Films that contain phosphorus compared by electron affinity, ionisation energy and minimum direct gap

Each row is one of 8 films that contain phosphorus, with its calculated electron affinity, ionisation energy and minimum direct gap. The method was PBE0@PBE, and the program was GPAW. The geometries come from an earlier relaxation with r2SCAN.

\begin{tabular}{lrrrrr}
\hline
crystal & crystal structure & film & electron affinity (eV) & ionisation energy (eV) & minimum direct gap (eV) \\
\hline
Ba2TlPCl2(11-20) & P-6m2 & 8.9 Å & 1.70 & 3.59 & 1.90 \\
Mg3P2(111) & Pn-3m & 3.5 Å & 2.37 & 5.13 & 2.76 \\
Ga3As2P(100) & I-4m2 & 4.0 Å & 2.97 & 6.05 & 3.08 \\
Al2BAsP2(100) & Imm2 & 3.7 Å & 3.17 & 6.57 & 3.51 \\
Ag3PS4(100) & Pmn2\_1 & 11.3 Å & 3.16 & 6.80 & 3.64 \\
HgP4(010) & P2\_1/c & 13.0 Å & 3.81 & 5.54 & 1.74 \\
Al2InP3(11-20) & P3m1 & 8.0 Å & 3.56 & 6.37 & 3.01 \\
BaCd2P2(10-11) & P-3m1 & 6.9 Å & 1.97 & 4.30 & 2.33 \\
\hline
\end{tabular}

Crystals with a higher ionisation energy tend to have a larger electron affinity. Exceptions exist. Take Ag3PS4(100): its ionisation energy, 6.80 eV, is higher than that of HgP4(010), 5.54 eV. Yet its electron affinity, 3.16 eV, is smaller than that of HgP4(010), 3.81 eV. At the top for electron affinity stands HgP4(010), with 3.81 eV. At the bottom stands Ba2TlPCl2(11-20), with 1.70 eV.